Calculated density and mean nearest-neighbour distance of crystals that contain lithium

Listed below are 15 crystals that contain lithium with their density and mean nearest-neighbour distance, as computed with MS2 in GPAW.

| crystal | structure | density (g/cm³) | mean nearest-neighbour distance (Å) |
|---|---|---|---|
| LiMg | CsCl type | 1.30 | 2.96 |
| Na3LiBr4 | P-43m | 2.56 | 2.66 |
| LiAg | CsCl type | 6.25 | 2.71 |
| BaLiF3 | cubic perovskite | 5.28 | 2.16 |
| Li3Cl2F | I4/mmm | 2.09 | 2.12 |
| LiCu2Ge | Heusler | 7.00 | 2.52 |
| Li3Bi | P6_3/mmc | 4.61 | 2.74 |
| LiGa2Pd | Heusler | 7.46 | 2.63 |
| Na3LiCl4 | P-43m | 1.70 | 2.49 |
| NaLi2As | Heusler | 2.87 | 2.76 |
| Li4SO | P4/mmm | 1.81 | 2.19 |
| Li3As | P6_3/mmc | 2.52 | 2.53 |
| LiInSi | half-Heusler | 4.14 | 2.69 |
| LiAl2Ni | Heusler | 3.97 | 2.53 |
| Li2GaAu | F-43m | 8.00 | 2.66 |

No clear relation between the density and the mean nearest-neighbour distance is apparent in the table. The mean density is 2.38 g/cm³ for the 3 crystals that contain sodium and 4.54 g/cm³ for the rest.